For 10 iodine-doped crystals, the distance to the site's neighbours and change in volume per atom were calculated with PET-OMat-S+D3(BJ) using UPET, and the results are collected in the table below.

```
crystal      crystal structure                                                               defect  mean distance to neighbours (Å)  change in volume (%)
Ga4TeSe2S                 P3m1                                            I-doped, cell of 32 atoms                           2.7548                 0.107
Mo2TeSe2S                 P3m1  I-doped, +1.5% biaxial strain in the (0001) plane, cell of 24 atoms                           2.7354                 0.222
Ga3InTe2Se2               P3m1                                            I-doped, cell of 32 atoms                           2.9431                 0.243
Mg2TeSe                  P-4m2                                            I-doped, cell of 32 atoms                           2.9214                 0.637
Zn3Te2Se                 I-4m2                                            I-doped, cell of 30 atoms                           2.8350                 1.237
Se                      P3_121                                            I-doped, cell of 27 atoms                           2.7829                 1.694
MoSeS                       Pm                                            I-doped, cell of 24 atoms                           2.7252                 1.697
Ga4Se3S                     Pm                                            I-doped, cell of 32 atoms                           2.7761                 1.942
WS2                   P6_3/mmc                                            I-doped, cell of 24 atoms                           2.7569                 3.020
Na4AgCl5                  Immm                                            I-doped, cell of 30 atoms                           2.9925                 3.243
```

The distance to the site's neighbours and the change in volume per atom do not appear to be related in any clear way for these crystals.